Each row is one of 8 films that contain iron. The columns give work function, maximum atomic spin moment and density of states near the Fermi level. Every value was calculated with revPBE, using GPAW. All crystal structures come from an earlier relaxation with PBE.

| crystal | crystal structure | film | work function (eV) | max. spin moment of an atom (μB) | DOS within 0.2 eV of the Fermi level (states/eV per atom) |
|---|---|---|---|---|---|
| NaFeAs(100) | – | 8 Å, As at the surface | 3.080 | 2.00 | 0.48 |
| FeCoNi(001) | – | 12 Å, Fe at the surface | 4.866 | 2.87 | 0.90 |
| Na2GaFe2As(100) | – | 8 Å, Ga at the surface | 3.184 | 2.36 | 0.69 |
| FeCo2Ni2Pd(001) | – | 12 Å, Pd at the surface | 4.843 | 2.75 | 1.03 |
| FeCuSeO(11-20) | P3m1 | 3.5 Å | 4.676 | 3.12 | 0.89 |
| FeRh2Sb(100) | I4/mmm | 8.1 Å | 4.322 | 3.06 | 0.78 |
| Na2Fe2SnAs(100) | – | 8 Å, Sn at the surface | 3.393 | 2.16 | 0.86 |
| Fe2Ni(001) | I4/mmm | 22.2 Å | 4.494 | 2.80 | 0.85 |

No crystal here exceeds FeCuSeO(11-20) in maximum atomic spin moment, at 3.12 μB. None falls below NaFeAs(100), at 2.00 μB. The trend is positive. A larger work function usually comes with a larger maximum atomic spin moment. The trend fails for FeCo2Ni2Pd(001) and FeRh2Sb(100). By work function, FeCo2Ni2Pd(001) is ahead: 4.843 eV against 4.322 eV. By maximum atomic spin moment, the result is smaller for FeCo2Ni2Pd(001): 2.75 μB against 3.06 μB.